**Calculated Young's modulus and elastic constant C33 of crystals that contain oxygen**

We calculated the Young's modulus and elastic constant C33 of 8 crystals that contain oxygen with SevenNet-0, using SevenNet, and collected the results in this table.

```
crystal    structure  Young's modulus (GPa)  C33 (GPa)
GeO2        P4_2/mnm                  288.9      443.4
Ca2TiNbO6     P4/mmm                  187.6      313.6
NbO2          rutile                  186.0      281.9
ZnSnO3           R3c                  172.9      223.7
BaCaRu2O6     P4/mmm                  122.3      214.8
Sc2GaInO6      P-3m1                  113.2      257.8
ZrTi2NbO8      I-4m2                   88.8      288.0
Eu2SeO          R-3m                   57.1       96.7
```

GeO2 comes out on top for Young's modulus with 288.9 GPa, while Eu2SeO sits at the bottom with 57.1 GPa. The elastic constant C33 and the Young's modulus mostly move together, so a higher elastic constant C33 usually means a higher Young's modulus. ZrTi2NbO8 doesn't follow this tendency: its elastic constant C33 is higher than that of ZnSnO3 (288.0 GPa against 223.7 GPa), yet its Young's modulus is lower (88.8 GPa against 172.9 GPa).